For 9 point defects in crystals that contain oxygen, the gap between filled and empty levels and distance to the site's neighbours were calculated in the unnamed code at the r2SCAN+D3(BJ)-ATM level and are listed in the table.

```
crystal	crystal structure	defect	gap between filled and empty levels (eV)	mean distance to neighbours (Å)
YAlO3	Pnma	Ga-doped, cell of 40 atoms	6.32	1.9611
SnO2	P4_2/mnm	Ru-doped, cell of 24 atoms	0.93	2.0046
In2Ge2O7	C2/m	Bi-doped, cell of 33 atoms	0.53	2.0796
BeO	P4_2/mnm	Au-doped, cell of 64 atoms	0.61	2.0858
LaY3O6	P3m1	Lu-doped, cell of 40 atoms	4.53	2.1755
MgZn2O3	Pmm2	12.5% Ag	0.00	2.2021
Ca2Ta2O7	Fd-3m	S-doped, cell of 44 atoms	2.21	2.3329
SiO2	I-42d	Ge-doped, cell of 24 atoms	1.50	2.4062
LaBiTe2O	P4/nmm	Se-doped, cell of 30 atoms	0.72	2.6465
```

We see no clear link between the gap between filled and empty levels and the distance to the site's neighbours among these crystals. The distance to the site's neighbours is largest for Se-doped LaBiTe2O and smallest for Ga-doped YAlO3, with values of 2.6465 Å and 1.9611 Å.